## Computed values for crystals of two elements: Fermi velocity, density and mean nearest-neighbour distance

The Fermi velocity, density and mean nearest-neighbour distance of 7 crystals of two elements are shown below. They were computed with VASP at the PBEsol level.

```
crystal,mean Fermi velocity (×10⁵ m/s),density (g/cm³),mean nearest-neighbour distance (Å)
GaIn2 (CdI2 type),13.3,7.1,3.13
MgAu (R-3m),10.5,10.0,2.79
NaMg (Pmmn),8.3,1.4,3.26
PtRu2 (Immm),5.1,15.9,2.64
AgRu (P4/mmm),3.8,11.6,2.62
Pd3Pt (R-3m),3.0,14.6,2.74
TmZn (CsCl type),0.8,9.1,3.03
```

The table shows a tendency. The higher the density, the smaller the mean nearest-neighbour distance, in most cases. Compare PtRu2 and AgRu. The density is 15.9 g/cm³ for PtRu2 and 11.6 g/cm³ for AgRu. The mean nearest-neighbour distance is 2.64 Å for PtRu2 and 2.62 Å for AgRu. So PtRu2 has the higher density but the larger mean nearest-neighbour distance.